For 21 crystals that contain thallium, the minimum direct gaps were computed at the r2SCAN level in VASP 6.6.1 and are listed here. Structure relaxation had been done in advance, with PBEsol. The column for mean atomic mass came from the formula alone, not from the calculations.

| crystal | mean atomic mass (u) | minimum direct gap (eV) |
|---|---|---|
| TlBiTeSe (R3m) | 155.0 | 0.4 |
| TlBiI4 (Cmmm) | 153.5 | 1.2 |
| TlPbI2Br (P4/mmm) | 149.1 | 1.5 |
| KTlPb2I6 (P4/mmm) | 141.9 | 1.7 |
| Ga2Tl2Te3Se (Fmm2) | 126.2 | 0.6 |
| GaTlTeSe (Fmmm) | 120.2 | 0.6 |
| Tl3SbS3 (R3m) | 118.7 | 1.5 |
| NbTl3Se2S2 (Fmm2) | 116.0 | 1.8 |
| InTlBrCl (P4mm) | 108.6 | 1.7 |
| NaTlSb2Se4 (C2/m) | 98.3 | 0.9 |
| Tl2TeO3 (C2/m) | 97.4 | 2.7 |
| InTlS2 (P6_3/mmc) | 95.8 | 1.7 |
| Cs2Tl2BrCl5 (I4mm) | 93.2 | 1.5 |
| NbTlPb2O6 (Amm2) | 80.8 | 2.2 |
| ScTlS2 (P6_3/mmc) | 78.4 | 1.9 |
| NaTlSb2S4 (C2/m) | 74.9 | 0.9 |
| ScInTl2F6 (Fm-3m) | 68.3 | 2.4 |
| CsTlSnF6 (P3m1) | 63.3 | 5.6 |
| AlTlF4 (P4/mmm) | 51.2 | 4.8 |
| KAl2TlCl8 (Cmmm) | 48.4 | 4.5 |
| KAl2TlF8 (Cmmm) | 37.5 | 6.5 |

As a tendency, a larger minimum direct gap went with a lower mean atomic mass in this table. Comparing NbTl3Se2S2 with NaTlSb2S4 gave an exception. NbTl3Se2S2 had a larger minimum direct gap, 1.8 eV against 0.9 eV, and still a mean atomic mass that was higher, 116.0 u against 74.9 u. The mean minimum direct gap was 5.3 eV among the 3 crystals that contain aluminium and 1.7 eV among the rest.